**The elastic constant C44, Young's modulus and Poisson's ratio of crystals of space group R3m**

Listed below are 20 crystals of space group R3m with their elastic constant C44, Young's modulus and Poisson's ratio, each worked out in UPET 0.3.1 with PET-OMat-S.

| crystal | C44 (GPa) | Young's modulus (GPa) | Poisson's ratio |
|---|---|---|---|
| HfNb2CrC4 | 176.55 | 382.1 | 0.244 |
| TiVWC2 | 116.25 | 331.3 | 0.269 |
| Y2Sc4GaN7 | 86.92 | 245.3 | 0.273 |
| Zr2Hf2N3 | 69.94 | 244.6 | 0.290 |
| TiCoNiSi3 | 65.80 | 159.2 | 0.325 |
| YGaIn3N5 | 26.02 | 107.6 | 0.350 |
| AlGa4Sb3P2 | 28.53 | 78.7 | 0.252 |
| Al3In2Sb4P | 20.70 | 58.9 | 0.287 |
| SrZnGaPt | 15.25 | 57.5 | 0.342 |
| GeSnSeS | 27.35 | 51.9 | 0.245 |
| BaZrPCl | 20.29 | 51.0 | 0.302 |
| AlGaIn3Sb5 | 17.13 | 49.9 | 0.286 |
| GaIn3Sb4 | 15.90 | 46.9 | 0.296 |
| ZnSiSb2 | 19.37 | 46.4 | 0.327 |
| ZnHg3Se3S | 14.14 | 44.9 | 0.336 |
| Mg5Se4S | 13.39 | 42.2 | 0.347 |
| CdSiAs2 | 22.31 | 39.4 | 0.370 |
| ZnCd4Te4Se | 12.60 | 38.3 | 0.327 |
| MgCuSe2 | 5.83 | 28.4 | 0.409 |
| VInAsN | 1.05 | 24.3 | 0.400 |

The elastic constant C44 and the Poisson's ratio mostly pull in opposite directions here: a higher elastic constant C44 usually comes with a lower Poisson's ratio. Not all crystals follow this pattern. The elastic constant C44 is higher for YGaIn3N5 (26.02 GPa) than for GaIn3Sb4 (15.90 GPa), whereas the Poisson's ratio of YGaIn3N5 (0.350) is higher than that of GaIn3Sb4 (0.296). No crystal here goes above the Poisson's ratio of MgCuSe2, which is 0.409, or below that of HfNb2CrC4, which is 0.244.